Calculated gap between filled and empty levels and defect formation energy of point defects in crystals that contain silicon

The table lists the gap between filled and empty levels and defect formation energy of 11 point defects in crystals that contain silicon. All values were calculated with PBE in VASP.

| crystal | crystal structure | defect | gap between filled and empty levels (eV) | defect formation energy (eV) |
|---|---|---|---|---|
| Si5GeN8 | Pm | Ge-on-Si antisite (site 2 of 5), cell of 28 atoms | 3.889 | 2.654 |
| SnSiO4 | P2_1 | Sn-on-Si antisite, cell of 24 atoms | 2.361 | 4.714 |
| ZnSiO3 | Imm2 | Si-on-Zn antisite, cell of 30 atoms | 1.493 | 0.952 |
| TiSiC2 | P3m1 | C-on-Si antisite (site 2 of 2), cell of 32 atoms | 0.897 | 4.494 |
| TiSiO4 | Pnc2 | O vacancy (next to 1 Si and 2 Ti), cell of 23 atoms | 0.715 | 5.457 |
| Si2Ge | Cm | Si-on-Ge antisite (site 3 of 4), cell of 36 atoms | 0.440 | -0.094 |
| Y2Si2O7 | C2/m | Si vacancy, cell of 32 atoms | 0.375 | 15.345 |
| SiGe7 | Amm2 | Si-on-Ge antisite (site 2 of 5), cell of 32 atoms | 0.017 | 0.088 |
| Si2GeN4 | Pm | Ge vacancy (site 1 of 2), cell of 27 atoms | 0.000 | 8.450 |
| Si3Ge | P3m1 | Ge interstitial, cell of 37 atoms | 0.000 | 3.416 |
| ZrPtSi | Pnma | Pt vacancy, cell of 23 atoms | 0.000 | 3.046 |

Sort the crystals by defect formation energy. The gap between filled and empty levels then rises and falls without a clear trend. All defects here are neutral, and the energies refer to exchange of atoms with the pure elements.